This screening covered 9 crystals that contain oxygen. Their net spin moment per atom and band gap were computed with PBE+U in SIESTA 5.4.2 and are collected in the table. Before these calculations, all structures were relaxed with a different method, PBEsol.

| crystal | structure | net moment per atom (μB) | band gap (eV) |
|---|---|---|---|
| MgMn2O4 | Fddd | 0.000 | 1.71 |
| InNi2SbO6 | R3 | 0.000 | 1.22 |
| Ba2NiWO6 | Fm-3m | 0.200 | 2.81 |
| MnNiO3 | R-3 | 0.200 | 1.70 |
| Ca2TiMnO6 | Fm-3m | 0.300 | 1.48 |
| GaFeSb2O6 | R3 | 0.500 | 1.74 |
| GaFeBi2O6 | R3 | 0.500 | 2.00 |
| Ca3MnO4 | C2/m | 0.625 | 2.62 |
| NaCrO2 | R-3m | 0.750 | 2.90 |

Where the band gap is larger, the net spin moment per atom is usually larger too. Ba2NiWO6 goes against the trend when set beside GaFeSb2O6. Its band gap is larger, 2.81 eV against 1.74 eV, while its net spin moment per atom is smaller, 0.200 μB against 0.500 μB. Although the band gap of MgMn2O4 (1.71 eV) is close to that of GaFeSb2O6 (1.74 eV), their net spin moment per atom differs clearly, at 0.000 μB and 0.500 μB. For the other crystals the mean net spin moment per atom is 0.446 μB, whereas the 3 crystals that contain nickel average 0.133 μB.